The table lists the calculated mean nearest-neighbour distance, Debye temperature, density and formation energy of 10 crystals of three elements. All values were obtained with MACE-MPA-0 in MACE 0.3.16.

| crystal | structure | mean nearest-neighbour distance (Å) | elastic Debye temperature (K) | density (g/cm³) | formation energy (eV/atom) |
|---|---|---|---|---|---|
| MgAl10In | C2/m | 2.86 | 331.58 | 3.21 | 0.050 |
| NbAl2Ni | Heusler | 2.63 | 348.14 | 6.06 | -0.174 |
| YbScSi2 | Amm2 | 2.66 | 359.21 | 5.62 | -0.629 |
| Zr3HfS8 | R-3m | 2.59 | 413.18 | 5.31 | -1.340 |
| Ga5In3N8 | Pm | 2.00 | 471.07 | 6.35 | -0.297 |
| TiNbGe4 | F222 | 2.66 | 488.18 | 7.35 | -0.413 |
| Y3In2N5 | Immm | 2.38 | 510.40 | 6.67 | -0.939 |
| TaV2N3 | Cm | 2.06 | 550.37 | 9.42 | -0.965 |
| Nb3Mo3C4 | P4mm | 2.12 | 573.86 | 8.24 | -0.279 |
| Hf3TaC4 | Pm-3m | 2.30 | 591.80 | 13.05 | -0.955 |

Across the table, the density mostly increases with the Debye temperature. Zr3HfS8 and NbAl2Ni depart from this tendency. The Debye temperature of Zr3HfS8 is higher (413.18 K against 348.14 K), but its density is lower (5.31 g/cm³ against 6.06 g/cm³). Of all entries, Hf3TaC4 has the highest Debye temperature (591.80 K) and MgAl10In the lowest Debye temperature (331.58 K).